### Longitudinal speed of sound, mean nearest-neighbour distance, Poisson's ratio and density of crystals that contain sulfur

We calculated the longitudinal speed of sound, mean nearest-neighbour distance, Poisson's ratio and density of 8 crystals that contain sulfur with Stillinger-Weber, running the calculations in LAMMPS. The table gathers the results.

| crystal | structure | longitudinal speed of sound (km/s) | mean nearest-neighbour distance (Å) | Poisson's ratio | density (g/cm³) |
|---|---|---|---|---|---|
| Zn2CdTeS2 | P3m1 | 5.21 | 2.45 | 0.301 | 4.99 |
| Hg6Te5S | P-4m2 | 2.86 | 2.74 | 0.349 | 8.08 |
| Zn8Te4SeS3 | I-4m2 | 5.05 | 2.46 | 0.328 | 5.11 |
| Zn5Te2Se2S | Cm | 4.93 | 2.46 | 0.320 | 5.23 |
| Zn3HgTe2S2 | P3m1 | 4.56 | 2.46 | 0.348 | 5.86 |
| CdZnS2 | Pmc2_1 | 5.01 | 2.39 | 0.301 | 4.53 |
| Zn5SeS4 | Cm | 5.27 | 2.36 | 0.344 | 4.32 |
| Hg4Te2SeS | Cm | 2.94 | 2.63 | 0.350 | 8.11 |

In this table, Poisson's ratio and density tend to move in the same direction, with a higher Poisson's ratio in most cases pairing with a higher density. Not every pair follows this rule. Zn5SeS4 has a higher Poisson's ratio than Zn2CdTeS2 (0.344 against 0.301), yet its density is lower: 4.32 g/cm³ against 4.99 g/cm³. The 3 crystals that contain mercury have a mean Poisson's ratio of 0.349. For the others the mean is 0.319.